### Minimum direct gaps for a set of crystals that contain barium

This table holds calculated minimum direct gaps for 17 crystals that contain barium. The calculations were done in GPAW 26.7.0 at the PBE0@PBE level. Before these calculations, all structures were relaxed with PBEsol. One column, the mean atomic mass, comes from the formula rather than from the calculations.

| crystal | minimum direct gap (eV) | mean atomic mass (u) |
|---|---|---|
| Ba2LaSbO6 (C2/m) | 6.625 | 63.13 |
| CsRbBa2Cl6 (P4/mmm) | 6.626 | 70.57 |
| BaZr2PbO6 (P4/mmm) | 5.594 | 62.30 |
| BaSrSb4O12 (P2/m) | 5.553 | 50.22 |
| BaSiO3 (Amm2) | 6.011 | 42.68 |
| Ba3P2O8 (R-3m) | 7.909 | 46.30 |
| BaH2 (Pnma) | 5.118 | 46.45 |
| KBaH3 (cubic perovskite) | 3.544 | 35.89 |
| BaZr2PbO6 (Amm2) | 5.871 | 62.30 |
| BaHfGa2O6 (I-42m) | 5.068 | 55.13 |
| Ba3GaN3 (P6_3/m) | 2.044 | 74.82 |
| BaCaF4 (R-3m) | 9.610 | 42.23 |
| Ba2TaBiO6 (C2/m) | 4.326 | 76.06 |
| CsBaI3 (Pnma) | 5.432 | 130.19 |
| BaHfTe3 (Pnma) | 1.499 | 139.72 |
| BaAl2SnO6 (I-42m) | 3.046 | 40.60 |
| Ba2HF3 (R3m) | 6.122 | 55.44 |

The minimum direct gap ranges from 1.499 eV for BaHfTe3 to 9.610 eV for BaCaF4. For this set of crystals, the minimum direct gap and the mean atomic mass appear to vary independently of each other.